For 10 films that contain oxygen, the band gap, electron affinity and ionisation energy were calculated with PBEsol using Quantum ESPRESSO 7.5, and the results are collected below.

```
crystal,crystal structure,film,band gap (eV),electron affinity (eV),ionisation energy (eV)
HfTiO4(110),Pmc2_1,10.7 Å,3.2,4.235,7.4
Al3GaO6(100),–,"12 Å, Ga at the surface",3.7,3.469,7.2
ScGaO3(100),C2/m,6.3 Å,3.7,2.989,6.7
Sc2BiSBrO3(101),–,"7 Å, S at the surface",2.9,3.632,6.5
ScAlO3(001),Pnma,4.9 Å,3.4,2.813,6.2
Sr2ScVO6(100),I4/m,5.5 Å,2.1,3.594,5.7
Li2SiO3(110),Cmc2_1,4.7 Å,3.9,1.738,5.7
Al3Cu2AgO6(100),C2/m,12.9 Å,0.5,5.090,5.6
MgCd2O3(11-20),P3m1,5.1 Å,1.2,4.347,5.5
Al2CO(11-20),P-6m2,5.2 Å,1.8,3.111,4.9
```

As a rule, the electron affinity goes down as the band gap goes up, though not in every case. It does not hold for HfTiO4(110) and Al2CO(11-20). Here the crystal with the larger band gap, HfTiO4(110) (3.2 eV against 1.8 eV), is also the one whose electron affinity is larger (4.235 eV against 3.111 eV). The band gap ranges from 0.5 eV for Al3Cu2AgO6(100) up to 3.9 eV for Li2SiO3(110).